## Calculated Young's modulus and elastic constant C11 of crystals with the cubic Laves structure

We look at the Young's modulus and elastic constant C11 of 12 crystals with the cubic Laves structure. The numbers are calculated, not measured. The method is PET-OMAD-S, and the program is UPET. The mean atomic mass is not a calculated result. It follows directly from the formula.

\begin{tabular}{lrrr}
\hline
crystal & Young's modulus (GPa) & C11 (GPa) & mean atomic mass (u) \\
\hline
V2W & 222.8 & 353.19 & 95.2 \\
YRh2 & 179.9 & 231.82 & 98.2 \\
LiPt2 & 207.5 & 230.81 & 132.4 \\
LaIr2 & 149.8 & 228.73 & 174.5 \\
CdPt2 & 130.0 & 219.59 & 167.5 \\
YNi2 & 137.8 & 177.08 & 68.8 \\
CaPd2 & 106.5 & 142.26 & 84.3 \\
LaNi2 & 77.6 & 137.45 & 85.4 \\
LaAg2 & 40.5 & 90.33 & 118.2 \\
MgAl2 & 43.2 & 79.08 & 26.1 \\
KSb2 & 44.6 & 53.58 & 94.2 \\
NaBi2 & 22.6 & 39.50 & 147.0 \\
\hline
\end{tabular}

- The range of the elastic constant C11 runs from 39.50 GPa for NaBi2 to 353.19 GPa for V2W.
- Crystals with a higher Young's modulus mostly have a higher elastic constant C11 as well. This is a tendency, not a strict rule.
- KSb2 and LaAg2 do not fit the tendency. KSb2 has a higher Young's modulus (44.6 GPa, against 40.5 GPa for LaAg2). Its elastic constant C11 is lower all the same (53.58 GPa, against 90.33 GPa).